# Calculated maximum gap near the Fermi level and maximum atomic spin moment of carbon-doped crystals

All values in the table were calculated with r2SCAN using GPAW 26.7.0. They cover the maximum gap near the Fermi level and maximum atomic spin moment of 12 carbon-doped crystals.

```
crystal    crystal structure                     defect  max. gap near the Fermi level (eV)  max. spin moment of an atom (μB)
Sn3N4                   P31c  C-doped, cell of 28 atoms                               0.751                             0.274
H4NF                  P6_3mc  C-doped, cell of 36 atoms                               3.013                             0.271
Ge3Sn3N8                 P-6  C-doped, cell of 28 atoms                               1.016                             0.266
SiGe5N8                   Pm  C-doped, cell of 28 atoms                               1.329                             0.265
Si5GeN8                   Cc  C-doped, cell of 28 atoms                               2.821                             0.250
Si3Ge3N8                  R3  C-doped, cell of 28 atoms                               1.612                             0.246
Si2GeN4               P2_1/m  C-doped, cell of 28 atoms                               2.454                             0.246
Si3N4                 P6_3/m  C-doped, cell of 28 atoms                               3.194                             0.245
Y2PF3                   Cmmm  C-doped, cell of 24 atoms                               1.101                             0.232
YScAl4N6                  Cm  C-doped, cell of 36 atoms                               1.453                             0.222
YScAlInN4                 Cm  C-doped, cell of 32 atoms                               0.804                             0.189
YScInN3                   Cm  C-doped, cell of 24 atoms                               0.876                             0.170
```

Of all entries, the maximum gap near the Fermi level is largest for C-doped Si3N4, at 3.194 eV, and smallest for C-doped Sn3N4, at 0.751 eV. Maximum atomic spin moment and maximum gap near the Fermi level show no consistent trend with respect to each other here. Averaged over the 5 crystals that contain silicon, the maximum gap near the Fermi level is 2.282 eV, against 1.288 eV for the rest. For C-doped Sn3N4 and C-doped H4NF the maximum atomic spin moment nearly matches (0.274 μB, 0.271 μB), while the maximum gap near the Fermi level clearly does not (0.751 eV, 3.013 eV).